# A comparison of ionisation energy, band gap and electron affinity among films that contain nitrogen

The entries of the following table give the ionisation energy, band gap and electron affinity of 9 films that contain nitrogen, as computed with MS2 in VASP 6.6.1. The geometries were taken from an earlier relaxation with PBE.

| crystal | crystal structure | film | ionisation energy (eV) | band gap (eV) | electron affinity (eV) |
|---|---|---|---|---|---|
| BN(110) | – | 9 Å, B at the surface | 6.8 | 2.77 | 4.06 |
| Ge2N2O(010) | Cmc2_1 | 11.7 Å | 6.8 | 1.95 | 4.83 |
| Si2N2O(010) | Cmc2_1 | 11.1 Å | 6.7 | 3.41 | 3.28 |
| Si2GeN4(010) | P2_1/m | 7.5 Å | 6.0 | 1.11 | 4.84 |
| Si3N4(0001) | P6_3/m | 7.3 Å | 5.9 | 2.16 | 3.70 |
| AlN(10-10) | wurtzite | 8.1 Å | 5.7 | 2.74 | 2.96 |
| InN(10-10) | wurtzite | 12.4 Å | 5.2 | 0.25 | 4.96 |
| Sc2AlN3(10-10) | P-3m1 | 13.4 Å | 4.0 | 1.02 | 2.94 |
| Al2B5N7(110) | – | 9 Å, Al at the surface | 2.9 | 0.43 | 2.52 |

The ionisation energy and the band gap broadly rise together. Where the ionisation energy is higher, the band gap is usually larger too. A counterexample is provided by Ge2N2O(010), whose ionisation energy of 6.8 eV is higher than the 5.7 eV of AlN(10-10), while its band gap of 1.95 eV is smaller than that of AlN(10-10), which is 2.74 eV. For the 3 crystals that contain aluminium, the ionisation energy averages 4.2 eV. The remaining entries average 6.2 eV. Comparing Ge2N2O(010) with Si2N2O(010) is instructive here: their ionisation energy differs only slightly, 6.8 eV against 6.7 eV, while their band gap is clearly different, 1.95 eV against 3.41 eV.